# Crystals of space group Pa-3: density, lattice parameter a, bulk modulus and elastic constant C11

The values of density, lattice parameter a, bulk modulus and elastic constant C11 in this table are calculated, not measured. They come from PBE runs in VASP for 8 crystals of space group Pa-3.

| crystal | density (g/cm³) | a (Å) | bulk modulus (GPa) | C11 (GPa) |
|---|---|---|---|---|
| SrTe2 | 4.54 | 7.946 | 25 | 36 |
| CaTe2 | 4.46 | 7.603 | 29 | 47 |
| InAs | 5.83 | 7.563 | 47 | 80 |
| MgTe2 | 5.18 | 7.105 | 38 | 65 |
| CdS2 | 4.46 | 6.404 | 57 | 81 |
| PdSe2 | 7.13 | 6.268 | 85 | 100 |
| RuSe2 | 7.97 | 5.999 | 140 | 309 |
| RuS2 | 6.10 | 5.646 | 173 | 403 |

Ranking the table by elastic constant C11 gives the same sequence as ranking it by bulk modulus, without exception. The elastic constant C11 ranges from 36 GPa for SrTe2 to 403 GPa for RuS2. MgTe2 65 GPa, CaTe2 47 GPa, SrTe2 36 GPa: one element is replaced by the one below it in the same group. The elastic constant C11 goes down every time.